I ran PBEsol calculations in the unnamed code on 12 crystals of space group Pmma, and the table below collects their density and bulk modulus.

```
crystal,density (g/cm³),bulk modulus (GPa)
TaNbC2,11.287,327.4
In3Ru2Pb,9.770,107.3
TiCu,6.769,141.4
ZrTaV4,8.634,174.7
TaMoN2,12.473,366.8
VWB4,9.371,320.0
TaNbPd2,12.510,217.3
ZrTaN2,11.288,309.4
IrW,21.224,363.5
InTlBi2,10.461,46.3
Li2ZnAl,3.015,49.3
TaNbN2,12.009,353.1
```

- On the whole, the density follows the bulk modulus: a higher bulk modulus mostly comes with a higher density.
- TaNbC2 and TaNbPd2 do not fit the tendency. With 327.4 GPa against 217.3 GPa, TaNbC2 has the higher bulk modulus, while its density of 11.287 g/cm³ is lower than the 12.510 g/cm³ of TaNbPd2.
- The bulk modulus hardly differs between TaMoN2 (366.8 GPa) and IrW (363.5 GPa), while the density does, at 12.473 g/cm³ against 21.224 g/cm³.
- Averaged over the 3 crystals that contain nitrogen, the bulk modulus is 343.1 GPa, against 194.1 GPa for the rest.
- Of all entries, TaMoN2 shows the highest bulk modulus, 366.8 GPa. At the other end is InTlBi2, with 46.3 GPa.